The table holds 8 crystals that contain gallium. It lists their density and mean nearest-neighbour distance. UPET was used to compute these with PET-OMat-S+D3(BJ). Mean atomic mass is taken from the formula. It is not part of the computed results.

```
crystal            density (g/cm³)  mean nearest-neighbour distance (Å)  mean atomic mass (u)
Sc3Ga2N5 (R-3m)               5.42                               2.1848                    34
GaIn5N6 (P31m)                6.73                               2.0783                    61
Ga2In2Sb3As (Cm)              5.56                               2.6088                   101
LiGaS2 (P-4m2)                3.03                               2.3110                    35
GaTe (R3m)                    5.50                               2.5655                    99
GaAlSb2 (P3m1)                4.87                               2.6586                    85
ScAlGa2In2N6 (P1)             5.58                               1.9736                    44
Al2GaInP4 (Pm)                3.51                               2.3754                    45
```

- Of all crystals here, GaAlSb2 has the largest mean nearest-neighbour distance. Its value is 2.6586 Å. The smallest mean nearest-neighbour distance is that of ScAlGa2In2N6, at 1.9736 Å.
- Crystals with a larger mean nearest-neighbour distance mostly have a higher mean atomic mass as well. This is a tendency, not a strict rule.
- An exception: Sc3Ga2N5 has a mean nearest-neighbour distance of 2.1848 Å, above the 1.9736 Å of ScAlGa2In2N6. Its mean atomic mass, 34 u, is lower than the 44 u of ScAlGa2In2N6.
- LiGaS2 and GaIn5N6 likewise go against the tendency. The mean nearest-neighbour distance of LiGaS2 (2.3110 Å) is larger than that of GaIn5N6 (2.0783 Å). Even so, the mean atomic mass of LiGaS2 (35 u) is lower than that of GaIn5N6 (61 u).